### Hydrogen vacancies in crystals that contain oxygen: maximum gap near the Fermi level and defect formation energy

Below, 7 hydrogen vacancies in crystals that contain oxygen are listed together with their maximum gap near the Fermi level and defect formation energy. All values were obtained from calculations with PBE in GPAW 26.7.0.

```
crystal    crystal structure                                            defect  max. gap near the Fermi level (eV)  defect formation energy (eV)
NaTeH6O6F                 R3         H vacancy (site 1 of 2), cell of 29 atoms                                 2.9                         3.131
CaCdH4O4                   –  H vacancy (site 1 of 2), sheet, cell of 19 atoms                                 2.4                         2.870
ZnH2O2                     –                H vacancy, sheet, cell of 34 atoms                                 2.2                         2.686
NiH2SO5                 C2/c                       H vacancy, cell of 35 atoms                                 0.7                         2.049
ZrP2H2O6                   –                H vacancy, sheet, cell of 32 atoms                                 1.6                         1.772
CuAsH2O4              Pna2_1         H vacancy (site 2 of 2), cell of 31 atoms                                 0.6                         0.501
ZrV2H2O6                   –                H vacancy, sheet, cell of 32 atoms                                 1.7                         0.421
```

Among the crystals listed, the H vacancy in NaTeH6O6F has the largest maximum gap near the Fermi level, at 2.9 eV, and the H vacancy in CuAsH2O4 the smallest, at 0.6 eV. A general tendency is observed for the defect formation energy and the maximum gap near the Fermi level to rise together. One departure is seen for the H vacancy in NiH2SO5, whose defect formation energy of 2.049 eV is higher than the 0.421 eV of the H vacancy in ZrV2H2O6, while its maximum gap near the Fermi level of 0.7 eV is smaller than the 1.7 eV of the H vacancy in ZrV2H2O6.

All defects are taken as neutral. Their energies are given for atoms exchanged with the pure elements.